Crystals of space group R-3m that contain fluorine: formation energy, density and band gap

Calculations with PBEsol in VASP provided the formation energy, density and band gap for the 16 crystals of space group R-3m that contain fluorine in the following table. The mean atomic mass is not a result of the calculations but follows directly from the formula.

```
crystal     formation energy (eV/atom)  density (g/cm³)  mean atomic mass (u)  band gap (eV)
RbNaF2                         −2.6354             3.60                 36.61            5.7
AlGaCu6F12                     −1.6254             4.25                 35.30            0.0
Li4AsF                         −1.2720             2.58                 20.28            1.3
Na4LiF5                        −2.7430             2.80                 19.39            6.4
BaCdCl2F2                      −2.1072             4.14                 59.77            3.1
Rb4AsF                         −0.9355             3.49                 72.63            0.0
Au2O3F                         −0.1104             8.08                 76.82            0.0
AlGaAg6F12                     −1.6935             5.87                 48.60            0.6
Zn2PF                          −0.6229             5.13                 45.18            0.0
LiAg4F5                        −1.2915             7.12                 53.34            0.0
Na3Li2F5                       −2.7811             2.79                 17.78            6.8
Zr2HfCrF12                     −3.2275             3.72                 40.06            0.0
Rb4LiF5                        −2.6214             3.87                 44.38            5.6
K2Na3F5                        −2.6891             2.73                 24.22            6.0
GaCuF4                         −1.8231             5.35                 34.88            0.0
CdPtF6                         −1.5866             5.43                 52.68            2.4
```

In general, a higher mean atomic mass goes with a higher density in this table, though not in every case. One case against the tendency: Rb4AsF, with a higher mean atomic mass than GaCuF4 (72.63 u against 34.88 u), has a density of 3.49 g/cm³, which is lower than the 5.35 g/cm³ of GaCuF4. With a volume per atom of 34.5 Å³, against 10.8 Å³ for GaCuF4, Rb4AsF ends up less dense even though its atoms weigh more. Split by whether they contain sodium, the crystals give mean values of density of 2.98 g/cm³ for the 4 that do and 4.92 g/cm³ for those that do not. For density, the extremes are Au2O3F with 8.08 g/cm³ and Li4AsF with 2.58 g/cm³.